Computed Poisson's ratio, elastic constant C33 and elastic constant C44 for crystals of three elements

This table gathers Poisson's ratio, elastic constant C33 and elastic constant C44 for 8 crystals of three elements. All of them came from MACE-MPA-0+D3(BJ) calculations run in MACE.

```
crystal  structure  Poisson's ratio  C33 (GPa)  C44 (GPa)
AgIO4        I-42m           0.3494          8          6
WSeS         P-3m1           0.2832         79          6
Hf2Se3S      P-3m1           0.1999         50         15
GaAlSb2      P-4m2           0.3044         78         36
Ge2CO2       I-4m2           0.2542        101         51
ScInO3         R32           0.3158        230         71
MgGeN2        R-3m           0.2291        440        110
SiC5N8        R-3m           0.2901        518        118
```

The highest elastic constant C33 belonged to SiC5N8 (518 GPa), the lowest to AgIO4 (8 GPa). The elastic constant C44 and the elastic constant C33 tended to go up together in this table. Not every pair followed this tendency. Hf2Se3S had the higher elastic constant C44 (15 GPa against 6 GPa for WSeS), yet its elastic constant C33 was lower: 50 GPa against 79 GPa.